For 7 crystals of space group R-3m that contain nitrogen, the density and lattice parameter a were calculated with RPBE, using VASP, and are listed below. The mean atomic mass follows from the chemical formula and is not a result of the calculations.

```
crystal  density (g/cm³)  a (Å)  mean atomic mass (u)
ScGaN2             5.438   3.16                  35.7
Ti2PN              4.624   3.20                  35.2
Sc2CN              3.853   3.24                  29.0
ScInN2             6.202   3.31                  46.9
In2CN              7.613   3.37                  63.9
Hf2PN             11.146   3.43                 100.5
Y2CN               5.308   3.52                  51.0
```

The lattice parameter a and the mean atomic mass tend to rise together: where the lattice parameter a is larger, the mean atomic mass is mostly higher as well. The tendency does not hold for Sc2CN compared with ScGaN2. Although the lattice parameter a of Sc2CN is larger, at 3.24 Å against 3.16 Å, its mean atomic mass of 29.0 u is lower than the 35.7 u of ScGaN2. Y2CN shows the largest lattice parameter a in the table, 3.52 Å. The smallest lattice parameter a, 3.16 Å, belongs to ScGaN2. For the 3 crystals that contain scandium, the mean lattice parameter a is 3.24 Å. The remaining entries average 3.38 Å.